### Maximum zone-centre phonon frequency without LO shift and effective hole mass for crystals that contain nitrogen

The table lists the maximum zone-centre phonon frequency without LO shift and effective hole mass of 7 crystals that contain nitrogen. All values were calculated with PBE in VASP.

| crystal | structure | max. phonon at Γ, no LO shift (cm⁻¹) | hole mass (mₑ) |
|---|---|---|---|
| GaAlN2 | R3m | 691.2 | 0.495 |
| Sc5InN6 | R32 | 612.7 | 0.562 |
| InAlN2 | R3m | 699.9 | 0.299 |
| ScAl3N4 | Pm-3m | 690.8 | 0.424 |
| BC2N | P222_1 | 1225.0 | 0.421 |
| B2PN | R3m | 971.0 | 0.304 |
| Sc2AlInN4 | C2/m | 639.8 | 0.661 |

In most cases, where the maximum zone-centre phonon frequency without LO shift is higher, the effective hole mass is smaller. Not all pairs follow the trend. BC2N has a higher maximum zone-centre phonon frequency without LO shift than InAlN2 (1225.0 cm⁻¹ vs. 699.9 cm⁻¹). Its effective hole mass is larger, though: 0.421 mₑ vs. 0.299 mₑ.

The maximum zone-centre phonon frequency without LO shift hardly separates GaAlN2 (691.2 cm⁻¹) from InAlN2 (699.9 cm⁻¹). The effective hole mass does, at 0.495 mₑ and 0.299 mₑ. Mean effective hole mass: 0.549 mₑ for the 3 crystals that contain scandium, 0.380 mₑ for the others. The effective hole mass spans from 0.299 mₑ for InAlN2 to 0.661 mₑ for Sc2AlInN4.